Crystals of space group P6_3/mmc, volume per atom and density

The table lists volume per atom and density for 7 crystals of space group P6_3/mmc, calculated with PBE in the unnamed code. Mean atomic masses are taken from the formulas, not from the calculations.

| crystal | mean atomic mass (u) | volume per atom (Å³) | density (g/cm³) |
|---|---|---|---|
| Ga3Tl | 103.4 | 22.92 | 7.5 |
| KH | 20.1 | 27.32 | 1.2 |
| RuSe3 | 84.5 | 24.16 | 5.8 |
| HfB | 94.7 | 14.13 | 11.1 |
| Na | 23.0 | 37.04 | 1.0 |
| SiGe2 | 57.8 | 17.95 | 5.3 |
| NaSr2 | 66.1 | 49.50 | 2.2 |

As a tendency, volume per atom is smaller in crystals whose density is higher. Compare Ga3Tl and SiGe2: density 7.5 g/cm³ against 5.3 g/cm³, volume per atom 22.92 Å³ against 17.95 Å³. Here the higher density comes with a volume per atom that is larger.

Mean atomic mass: 103.4 u for Ga3Tl, 57.8 u for SiGe2. This explains why Ga3Tl is denser than SiGe2 even though its volume per atom is larger, because density equals mean atomic mass over volume per atom. The largest volume per atom belongs to NaSr2, at 49.50 Å³. The smallest belongs to HfB, at 14.13 Å³.